The static permittivity and lattice parameter a of crystals of space group P3m1

The following table gives calculated values for 9 crystals of space group P3m1: the static permittivity and lattice parameter a, obtained with PBE in Quantum ESPRESSO.

\begin{tabular}{lrr}
\hline
crystal & static relative permittivity & a (Å) \\
\hline
YAl2GaN4 & 11.5 & 3.302 \\
HfSiC2 & 17.6 & 3.321 \\
Mg2SeS & 7.2 & 4.153 \\
GaAl3N4 & 9.2 & 3.152 \\
ScGaN2 & 13.2 & 3.388 \\
ScAlN2 & 11.7 & 3.338 \\
MgZnSe2 & 9.1 & 4.141 \\
Ga3AlN4 & 10.2 & 3.196 \\
ScInN2 & 13.4 & 3.559 \\
\hline
\end{tabular}

Sorting the crystals by static permittivity leaves the lattice parameter a without any clear order, so the two appear unrelated in this set.